Here we look at 18 films that contain oxygen. For each one the table gives electron affinity, ionisation energy and band gap, calculated with PBE+D3(BJ) using Quantum ESPRESSO. A different method, PBE, was used to relax the structures first.

<table>
<tr><th>crystal</th><th>crystal structure</th><th>film</th><th>electron affinity (eV)</th><th>ionisation energy (eV)</th><th>band gap (eV)</th></tr>
<tr><td>CsRbO(11-20)</td><td>–</td><td>8 Å, Rb at the surface</td><td>1.457</td><td>1.8</td><td>0.372</td></tr>
<tr><td>CsKO(11-20)</td><td>–</td><td>8 Å, K at the surface</td><td>1.435</td><td>1.9</td><td>0.438</td></tr>
<tr><td>Cs2O(11-20)</td><td>–</td><td>8 Å, Cs at the surface</td><td>1.433</td><td>2.0</td><td>0.591</td></tr>
<tr><td>Sr2CuO3(010)</td><td>Immm</td><td>8.0 Å</td><td>2.973</td><td>3.6</td><td>0.621</td></tr>
<tr><td>BaHgO2(11-20)</td><td>R-3m</td><td>8.4 Å</td><td>2.060</td><td>4.2</td><td>2.170</td></tr>
<tr><td>MgO(110)</td><td>rock salt</td><td>10.5 Å</td><td>2.603</td><td>4.7</td><td>2.057</td></tr>
<tr><td>Bi2SeO2(101)</td><td>I4/mmm</td><td>7.5 Å</td><td>3.017</td><td>4.7</td><td>1.728</td></tr>
<tr><td>Zn3Se2O(10-10)</td><td>–</td><td>10 Å, O at the surface</td><td>4.564</td><td>5.5</td><td>0.919</td></tr>
<tr><td>CdO(110)</td><td>zinc blende</td><td>3.6 Å</td><td>4.643</td><td>5.7</td><td>1.053</td></tr>
<tr><td>MgZnO2(11-20)</td><td>P3m1</td><td>8.2 Å</td><td>3.652</td><td>5.8</td><td>2.116</td></tr>
<tr><td>LaClO(100)</td><td>P4/nmm</td><td>8.3 Å</td><td>1.559</td><td>5.9</td><td>4.293</td></tr>
<tr><td>ZnSnO3(100)</td><td>C2/m</td><td>19.0 Å</td><td>5.534</td><td>6.1</td><td>0.568</td></tr>
<tr><td>RbClO3(11-20)</td><td>R3m</td><td>12.1 Å</td><td>1.120</td><td>6.3</td><td>5.224</td></tr>
<tr><td>Al2O3(11-20)</td><td>R-3</td><td>9.7 Å</td><td>3.650</td><td>7.4</td><td>3.703</td></tr>
<tr><td>Ge2Sn3O10(001)</td><td>–</td><td>8 Å, Ge at the surface</td><td>6.859</td><td>7.4</td><td>0.507</td></tr>
<tr><td>SnO2(110)</td><td>I-42d</td><td>10.3 Å</td><td>6.090</td><td>7.8</td><td>1.712</td></tr>
<tr><td>GeSnO4(010)</td><td>Pmn2_1</td><td>9.3 Å</td><td>6.578</td><td>8.0</td><td>1.457</td></tr>
<tr><td>GeO2(100)</td><td>rutile</td><td>6.7 Å</td><td>6.269</td><td>8.4</td><td>2.175</td></tr>
</table>

The highest ionisation energy in this set belongs to GeO2(100), and the lowest ionisation energy belongs to CsRbO(11-20). Their values are 8.4 eV and 1.8 eV. For most crystals here, the ionisation energy and the electron affinity change in the same direction. A higher ionisation energy usually comes with a larger electron affinity.

Not every pair fits. Compare RbClO3(11-20) (ionisation energy 6.3 eV, electron affinity 1.120 eV) with Sr2CuO3(010) (ionisation energy 3.6 eV, electron affinity 2.973 eV). The ionisation energy is higher for RbClO3(11-20), and yet the electron affinity is smaller. It helps to look at a subset. Among the crystals, 3 contain caesium. Their mean ionisation energy is 1.9 eV, against 6.1 eV for the remaining ones.